**Crystals of three elements: elastic constant C13, elastic constant C12, mean nearest-neighbour distance and longitudinal speed of sound**

Calculated elastic constant C13, elastic constant C12, mean nearest-neighbour distance and longitudinal speed of sound for 9 crystals of three elements follow. Method: Stillinger-Weber, program: LAMMPS.

| crystal | structure | C13 (GPa) | C12 (GPa) | mean nearest-neighbour distance (Å) | longitudinal speed of sound (km/s) |
|---|---|---|---|---|---|
| Hg5Te4S | R3m | 33.4 | 36.71 | 2.71 | 2.879 |
| Cd3TeS2 | I-4m2 | 38.3 | 28.32 | 2.59 | 4.199 |
| ZnHgSe2 | P6_3mc | 38.6 | 47.19 | 2.50 | 3.574 |
| Hg2TeS | P-4m2 | 44.9 | 36.84 | 2.62 | 3.022 |
| CdZnS2 | R3m | 48.9 | 51.79 | 2.39 | 5.365 |
| Zn5Cd3S8 | P3m1 | 53.7 | 56.54 | 2.37 | 5.389 |
| Hg6SeS5 | P-4m2 | 53.7 | 43.04 | 2.55 | 3.511 |
| Zn2CdS3 | P3m1 | 54.7 | 56.37 | 2.36 | 5.392 |
| Zn8Se3S5 | P3m1 | 62.0 | 63.56 | 2.37 | 5.225 |

- Crystals with a larger mean nearest-neighbour distance mostly have a lower longitudinal speed of sound.
- The tendency does not hold for Cd3TeS2 and ZnHgSe2. Despite a larger mean nearest-neighbour distance (2.59 Å against 2.50 Å), Cd3TeS2 has a higher longitudinal speed of sound, 4.199 km/s against 3.574 km/s.
- Mean longitudinal speed of sound: 3.247 km/s for the 4 crystals that contain mercury, 5.114 km/s for the rest.